The table lists 7 films that contain nickel with their surface energy, mean nearest-neighbour distance and density of states near the Fermi level. All values were calculated with vdW-DF-C09 in SIESTA.

| crystal | crystal structure | film | surface energy (J/m²) | mean nearest-neighbour distance (Å) | DOS within 0.2 eV of the Fermi level (states/eV per atom) |
|---|---|---|---|---|---|
| NiS(10-10) | NiAs type | 11.8 Å | 1.0 | 2.317 | 0.7 |
| InNi2Sn(110) | Heusler | 9.0 Å | 1.1 | 2.648 | 0.6 |
| In2Ni3Bi2(001) | C2/m | 5.1 Å | 1.1 | 2.549 | 0.6 |
| BaNi2P2(100) | I4/mmm | 4.0 Å | 1.3 | 2.344 | 0.5 |
| Ga4Ni3(001) | C2/m | 9.3 Å | 1.6 | 2.392 | 0.5 |
| Ni2Cu5(100) | C2/m | 12.4 Å | 2.6 | 2.461 | 0.6 |
| Ni2Pt(100) | Immm | 4.0 Å | 3.0 | 2.437 | 1.9 |

No clear link between the mean nearest-neighbour distance and the surface energy appears in these data. The highest surface energy in the table belongs to Ni2Pt(100), at 3.0 J/m². The lowest belongs to NiS(10-10), at 1.0 J/m².